For each of 13 crystals of four elements, the table gives the minimum direct gap, elastic constant C12 and elastic constant C44 as calculated with PBEsol in VASP 6.6.1.

| crystal | minimum direct gap (eV) | C12 (GPa) | C44 (GPa) |
|---|---|---|---|
| LaScAl2O6 (Fm-3m) | 1.8 | 125.33 | 147.84 |
| Li5GaTeN2 (P4/mmm) | 0.5 | 14.51 | 12.85 |
| Sc2AgAsSe2 (I-4m2) | 1.4 | 52.50 | 7.15 |
| LiHgAs3O6 (R3) | 2.1 | 22.51 | 7.69 |
| CsGeI2F (P4/mmm) | 0.5 | 6.05 | 14.47 |
| CsNaI2O8 (R-3m) | 2.3 | 8.93 | 4.38 |
| K2TaAsO6 (Fm-3m) | 2.0 | 90.56 | 128.77 |
| CaAlSbO (P6_3mc) | 1.3 | 42.13 | 30.29 |
| MgZn2BeS4 (R3m) | 2.6 | 52.63 | 23.87 |
| ZnSiCS (P3m1) | 2.2 | 74.14 | 64.62 |
| MgPb2SeS2 (P-3m1) | 0.7 | 41.77 | 44.53 |
| Ba2TaGaO6 (P4/mmm) | 1.6 | 103.40 | 108.40 |
| Li2TaPO6 (R3) | 4.0 | 53.99 | 158.89 |

Of all the entries, Li2TaPO6 has the highest elastic constant C44, at 158.89 GPa. The lowest elastic constant C44, 4.38 GPa, is found for CsNaI2O8. As a tendency, a higher elastic constant C44 goes with a higher elastic constant C12. For CsGeI2F and Sc2AgAsSe2 the order is different: CsGeI2F has the higher elastic constant C44 (14.47 GPa versus 7.15 GPa), while its elastic constant C12 (6.05 GPa) is lower than that of Sc2AgAsSe2 (52.50 GPa). A further exception is Li2TaPO6 against Ba2TaGaO6. Li2TaPO6 has the higher elastic constant C44 (158.89 GPa against 108.40 GPa), yet its elastic constant C12, at 53.99 GPa, is lower than the 103.40 GPa of Ba2TaGaO6. Crystals that contain tantalum (3 in the table) average 132.02 GPa in elastic constant C44, and the rest 35.77 GPa.

Calculations of this kind do not show whether all of these crystals can be made, and some exist only on paper.